## Summary of minimum direct gap and ionisation energy for sheets that contain hafnium

All values in the table are calculated. They cover the minimum direct gap and ionisation energy of 11 sheets that contain hafnium and come from optB88-vdW runs in CP2K 2026.2. The crystal structures had been relaxed beforehand with PBE+D3(BJ).

| crystal | form | minimum direct gap (eV) | ionisation energy (eV) |
|---|---|---|---|
| ZrHf3Se8 | 2 layers | 0.5 | 5.74 |
| Hf2Se3S | single layer | 0.8 | 5.94 |
| HfSn2Se6 | 2 layers | 0.8 | 6.12 |
| Hf3SeS5 | 2 layers | 1.1 | 6.33 |
| HfTiS4 | 2 layers | 0.4 | 6.37 |
| HfBrN | 3 layers | 2.3 | 6.45 |
| ZrHfS4 | 3 layers | 1.0 | 6.74 |
| ZrHf2S6 | single layer | 1.3 | 6.78 |
| ZrHfSn2S8 | 2 layers | 1.5 | 6.84 |
| ZrHfN2Cl2 | single layer | 2.3 | 6.97 |
| ZrHf3N4Cl4 | single layer | 2.5 | 7.02 |

Of these crystals, ZrHf3N4Cl4 has the largest minimum direct gap, at 2.5 eV, whilst HfTiS4 has the smallest minimum direct gap, at 0.4 eV. The ionisation energy generally follows the minimum direct gap: where one is larger, the other is usually higher. Compare Hf2Se3S and HfTiS4: 0.8 eV against 0.4 eV for the minimum direct gap, but 5.94 eV against 6.37 eV for the ionisation energy, so the ionisation energy of Hf2Se3S is lower despite its larger minimum direct gap.